Calculated shear modulus, volume per atom and elastic constant C11 for crystals of space group R3m that contain sulfur

Shear modulus, volume per atom and elastic constant C11 of 11 crystals of space group R3m that contain sulfur, from MACE-MPA-0+D3(BJ) calculations in MACE 0.3.16. Mean atomic mass follows from the formula, not from the calculations.

| crystal | shear modulus (GPa) | volume per atom (Å³) | mean atomic mass (u) | C11 (GPa) |
|---|---|---|---|---|
| In2SeS | 15 | 28.72 | 85 | 74 |
| In4Se3S | 17 | 29.45 | 91 | 71 |
| InBi3S6 | 17 | 24.92 | 93 | 75 |
| CuSiBiS | 21 | 22.48 | 83 | 94 |
| Ga4CdSb4S | 22 | 28.06 | 91 | 91 |
| CdPbSeS | 24 | 24.10 | 108 | 89 |
| CuSiSbS | 25 | 21.31 | 61 | 102 |
| CuSiPS | 27 | 17.28 | 39 | 127 |
| Sn4SeS7 | 29 | 23.11 | 65 | 93 |
| CuSiAsS | 32 | 18.60 | 50 | 134 |
| ZnBe3Se3S | 45 | 17.67 | 45 | 157 |

Mostly, a crystal with a higher elastic constant C11 has a smaller volume per atom. An exception is Ga4CdSb4S: its elastic constant C11 is higher than that of InBi3S6 (91 GPa against 75 GPa), yet its volume per atom is larger (28.06 Å³ against 24.92 Å³). Elastic constant C11 goes up and down along CuSiPS 127 GPa, CuSiAsS 134 GPa, CuSiSbS 102 GPa, CuSiBiS 94 GPa, where one element moves down its group. Averaged over the 3 crystals that contain indium, elastic constant C11 is 73 GPa. The remaining crystals average 111 GPa. Elastic constant C11 is highest for ZnBe3Se3S (157 GPa) and lowest for In4Se3S (71 GPa).